Comparison of crystals that contain aluminium by density and mean nearest-neighbour distance

This entry collects 10 crystals that contain aluminium. For each one, the density and mean nearest-neighbour distance were calculated with PBEsol, and the runs were done in GPAW.

| crystal | structure | density (g/cm³) | mean nearest-neighbour distance (Å) |
|---|---|---|---|
| ScAl4InN6 | Cm | 4.1 | 1.93 |
| Li2AlGaTe4 | Pc | 4.4 | 2.65 |
| AlCuBrN | R3m | 4.7 | 2.05 |
| AlAgGe2O6 | R-3 | 5.0 | 1.96 |
| BaAl2Ga2 | Imm2 | 4.9 | 2.80 |
| YScAl2O6 | P4/mmm | 4.8 | 1.97 |
| BaZrAl2O6 | I-42m | 5.9 | 2.02 |
| TiAl2Mo | Amm2 | 5.4 | 2.72 |
| Al2SbP | R-3m | 4.5 | 2.61 |
| BaLaAl2Si2 | P6mm | 4.2 | 2.79 |

In this table the density and the mean nearest-neighbour distance show no clear relation to each other. The density spans a range from 4.1 g/cm³ for ScAl4InN6 up to 5.9 g/cm³ for BaZrAl2O6, which mark the lowest and highest values in the set.